### Results for manganese vacancies: maximum gap near the Fermi level and outward shift of the neighbours

What follows is a table of 15 manganese vacancies together with their maximum gap near the Fermi level and outward shift of the neighbours, each value calculated with PBEsol in VASP.

```
crystal,crystal structure,defect,max. gap near the Fermi level (eV),mean outward shift of neighbours (Å)
ZrMnF6,Fm-3m,"Mn vacancy, cell of 31 atoms",1.7,0.102
Li2MnF4,Cmmm,"Mn vacancy, cell of 27 atoms",1.0,0.232
Ti2MnSnO6,R3,"Mn vacancy, cell of 39 atoms",0.9,0.187
MgMn3Te4,P-4m2,"Mn vacancy (site 1 of 2), cell of 31 atoms",0.7,-0.108
MnO,R-3m,"Mn vacancy, cell of 27 atoms",0.7,0.248
TiMnO3,R-3,"Mn vacancy, cell of 39 atoms",0.7,0.154
MgMnO3,R-3,"Mn vacancy, cell of 39 atoms",0.6,0.190
MnH2O2,–,"Mn vacancy, sheet, cell of 34 atoms",0.5,0.134
NaMnO2,P-1,"Mn vacancy, cell of 23 atoms",0.5,0.159
BaMnO3,P6_3mc,"Mn vacancy, cell of 29 atoms",0.4,0.192
MgMnO2,C2/m,"Mn vacancy, cell of 31 atoms",0.4,0.124
ZrMnO3,R3c,"Mn vacancy, cell of 39 atoms",0.4,0.184
MnNiF4,Cmmm,"Mn vacancy, cell of 23 atoms",0.4,0.132
LiMnO2,Fddd,"Mn vacancy, cell of 31 atoms",0.3,0.142
Mn2In2O7,Fd-3m,"Mn vacancy, cell of 43 atoms",0.2,0.315
```

The largest maximum gap near the Fermi level in this set belongs to the Mn vacancy in ZrMnF6 (1.7 eV), and the smallest maximum gap near the Fermi level belongs to the Mn vacancy in Mn2In2O7 (0.2 eV). The maximum gap near the Fermi level gives little indication of the outward shift of the neighbours here, since the two do not follow each other in any clear way. For the 3 entries that contain fluorine, the maximum gap near the Fermi level averages 1.0 eV, compared with 0.5 eV for all other entries.